**Calculated shear modulus, elastic constant C33, mean nearest-neighbour distance and density of crystals of space group P-6 that contain nitrogen**

Listed below are 13 crystals of space group P-6 that contain nitrogen with their shear modulus, elastic constant C33, mean nearest-neighbour distance and density. All values were calculated with PET-MAD-S 1.6, using UPET.

| crystal | shear modulus (GPa) | C33 (GPa) | mean nearest-neighbour distance (Å) | density (g/cm³) |
|---|---|---|---|---|
| HfWN2 | 160 | 576 | 2.093 | 14.0 |
| Ta5VN6 | 163 | 620 | 2.065 | 12.9 |
| Ta2NbN3 | 168 | 598 | 2.073 | 12.0 |
| ZrWN2 | 151 | 558 | 2.105 | 10.7 |
| ZrTaN2 | 145 | 521 | 2.161 | 10.3 |
| TaNbVN3 | 158 | 582 | 2.063 | 9.4 |
| Ta2NbV3N6 | 192 | 684 | 1.971 | 9.1 |
| TaNb2V3N6 | 187 | 651 | 1.967 | 7.9 |
| NbVN2 | 183 | 636 | 1.964 | 6.8 |
| Ge3Sn3N8 | 54 | 295 | 1.896 | 5.7 |
| Ge3Sn3P2N6 | 41 | 238 | 1.968 | 4.9 |
| Ge3Sn3P5N3 | 29 | 145 | 2.137 | 4.5 |
| Ge3Sn3P6N2 | 28 | 111 | 2.136 | 4.0 |

Crystals with a higher elastic constant C33 mostly have a higher shear modulus as well. Not every pair follows the tendency. Ta5VN6 has a higher elastic constant C33 than Ta2NbN3 (620 GPa and 598 GPa), but its shear modulus is lower (163 GPa and 168 GPa).

The elastic constant C33 ranges from 111 GPa for Ge3Sn3P6N2 to 684 GPa for Ta2NbV3N6. Among the crystals, the 3 that contain phosphorus average 165 GPa in elastic constant C33. The others average 572 GPa. These calculations say nothing about whether each crystal can be made. Some have only ever existed on paper.